### Table of formation energy and volume per atom for crystals that contain silicon

Listed are 9 crystals that contain silicon. For each, formation energy and volume per atom were calculated with SevenNet-l3i5, using SevenNet 0.13.0.

```json
[
  {"crystal": "ZrSi7C8", "structure": "R3m", "formation energy (eV/atom)": -0.160, "volume per atom (Å³)": 11.219},
  {"crystal": "VSi2BiS2", "structure": "P4mm", "formation energy (eV/atom)": -0.124, "volume per atom (Å³)": 17.679},
  {"crystal": "SiSn2C", "structure": "P3m1", "formation energy (eV/atom)": 0.693, "volume per atom (Å³)": 21.788},
  {"crystal": "Zn2SiGeP4", "structure": "I-4", "formation energy (eV/atom)": -0.279, "volume per atom (Å³)": 19.971},
  {"crystal": "Si3CO8", "structure": "Fmm2", "formation energy (eV/atom)": -2.236, "volume per atom (Å³)": 15.700},
  {"crystal": "TiSiO4", "structure": "P2_1/c", "formation energy (eV/atom)": -2.750, "volume per atom (Å³)": 9.272},
  {"crystal": "NiPt5Si2Ge2", "structure": "Cm", "formation energy (eV/atom)": -0.543, "volume per atom (Å³)": 15.407},
  {"crystal": "Si3Ge5Sn2", "structure": "R3m", "formation energy (eV/atom)": 0.051, "volume per atom (Å³)": 24.749},
  {"crystal": "Y2CdSiO6", "structure": "R-3", "formation energy (eV/atom)": -2.694, "volume per atom (Å³)": 12.166}
]
```

Volume per atom ranges from 9.272 Å³ for TiSiO4 to 24.749 Å³ for Si3Ge5Sn2. Crystals with a larger volume per atom tend to have a higher formation energy. Si3CO8 and ZrSi7C8 do not follow this tendency. The volume per atom of Si3CO8 is larger (15.700 Å³ vs. 11.219 Å³), yet its formation energy is lower than that of ZrSi7C8 (-2.236 eV/atom vs. -0.160 eV/atom).